**Crystals of two elements: bulk modulus and cohesive energy**

We calculated the bulk modulus and cohesive energy of 10 crystals of two elements. The method was AFQMC, and the program was the unnamed code.

```
crystal,bulk modulus (GPa),cohesive energy (eV/atom)
K2O (antifluorite),32,2.66
CdS (rock salt),97,2.78
PbTe (zinc blende),25,2.95
MgTe (rock salt),53,2.99
Mg2C (antifluorite),95,3.41
PbS (rock salt),62,3.76
PbF2 (fluorite),80,4.18
MgO (CsCl type),166,4.33
BAs (zinc blende),142,4.63
BeO (rock salt),263,5.67
```

Of all crystals listed, BeO has the highest bulk modulus (263 GPa). PbTe has the lowest bulk modulus (25 GPa). In this table, bulk modulus and cohesive energy mostly rise together. A few crystals may depart from this. The trend does not hold for CdS and PbS. CdS has a higher bulk modulus than PbS (97 GPa and 62 GPa). Its cohesive energy of 2.78 eV/atom is still lower than the 3.76 eV/atom of PbS. Of the crystals listed, 3 contain oxygen. These have a mean bulk modulus of 154 GPa, compared with 79 GPa for the remainder.